We calculated the volume per atom and formation energy of 19 crystals that contain titanium with MACE-MPA-0, using MACE, and list them in the table.

```
crystal        structure  volume per atom (Å³)  formation energy (eV/atom)
TiPbSe3             Amm2                  27.6                      −0.709
Ti3CO8               R3m                  20.1                      −2.548
ZrTi2GeO8             Pm                  18.0                      −2.872
Ba4Zr2HfTiO12       I4mm                  14.7                      −3.368
ZrHfTi2Pb4O12       Imm2                  14.5                      −2.550
Ba2TiNbO6          Fm-3m                  13.8                      −3.088
Ba3Ti2SnO9          Amm2                  13.6                      −2.916
Hf3TiO8             C222                  13.6                      −3.590
TiNiSi            P4/nmm                  13.4                      −0.798
TiNbPb2O6         P4/mmm                  13.3                      −2.265
Sr2ZrTiO6         P4/mbm                  13.3                      −3.334
Sr2TiNbO6         P4/mmm                  13.0                      −3.115
BaSrTi2O6            R3m                  12.9                      −3.257
ZrHf2TiO8           P2/m                  12.3                      −3.497
HfTiGe2O8           C222                  12.0                      −2.561
Zr4TiO10          I4/mmm                  11.1                      −3.324
Hf3TiO8            I-42m                  11.1                      −3.564
HfTi2Ta3N6          Pmm2                  10.6                      −1.388
TiMoN2                Cc                   9.9                      −0.943
```

The formation energy does not follow the volume per atom in any clear way here. At 27.6 Å³, the volume per atom of TiPbSe3 is the largest in the table. At the other end stands TiMoN2, whose volume per atom of 9.9 Å³ is the smallest. TiNiSi and TiNbPb2O6 have nearly the same volume per atom, 13.4 Å³ and 13.3 Å³, but clearly different formation energies, −0.798 eV/atom and −2.265 eV/atom.